We use UPET with PET-OMat-S to calculate the elastic constant C13, bulk modulus and formation energy of 9 crystals of three elements. The table shows the results.

```
crystal   structure  C13 (GPa)  bulk modulus (GPa)  formation energy (eV/atom)
In7As6P          R3      25.69               49.18                     −0.2325
Ni3RuSi4         R3     149.16              199.21                     −0.5046
Ag3Au2Bi        R32      72.71               83.68                      0.0282
Co2Ni9Pt      P-3m1     112.72              198.00                     −0.0092
Ga3In2P5        R3m      33.59               66.43                     −0.3125
TiAl2Ag      P4/mmm      79.99              105.24                     −0.3039
MnFe2Co7       P3m1      −8.66               78.79                      0.0466
Pt2WMo5       P-4m2     169.05              252.32                     −0.1042
NiRuSi2      P4/mmm     173.92              208.38                     −0.4289
```

Crystals with a higher bulk modulus tend to have a higher elastic constant C13 as well. MnFe2Co7 does not follow this trend. Its bulk modulus is higher than that of In7As6P (78.79 GPa against 49.18 GPa), but its elastic constant C13 is lower (−8.66 GPa against 25.69 GPa). If we split the table, the 3 crystals that contain nickel reach a mean bulk modulus of 201.86 GPa, and the rest reach 105.94 GPa.